Below are 10 crystals of three elements. Their band gaps come from calculations with PBE0, run in PySCF 2.15.1. A different method, PBE, was used to relax the structures first. The mean atomic mass follows from the formula alone. No calculation of the crystal is needed for it.

| crystal | band gap (eV) | mean atomic mass (u) |
|---|---|---|
| TiGeO4 (F-43m) | 6.6 | 31 |
| BaZrO3 (cubic perovskite) | 5.3 | 55 |
| GeSnO4 (F-43m) | 4.1 | 43 |
| SiGe3C4 (P-43m) | 3.4 | 37 |
| SiGe2C3 (P3m1) | 3.3 | 35 |
| LiAuCl2 (P3m1) | 2.9 | 69 |
| ZnHgS2 (P6_3mc) | 1.8 | 83 |
| GePb3S4 (P4/mmm) | 1.3 | 103 |
| SiGe4C3 (P-43m) | 1.1 | 44 |
| In3SbP2 (I-4m2) | 0.9 | 88 |

TiGeO4 has the largest band gap in the table, 6.6 eV. At the other end, In3SbP2 has the smallest band gap, 0.9 eV. The band gap and the mean atomic mass tend to move in opposite directions. A crystal with a larger band gap usually has a lower mean atomic mass. The tendency does not hold everywhere. Take BaZrO3 and SiGe2C3. The band gap of BaZrO3 is 5.3 eV and that of SiGe2C3 is 3.3 eV, so BaZrO3 has the larger band gap. Even so, the mean atomic mass of BaZrO3 is higher than that of SiGe2C3, 55 u compared with 35 u. The 3 crystals that contain oxygen have a mean band gap of 5.3 eV. For the rest, the mean is 2.1 eV.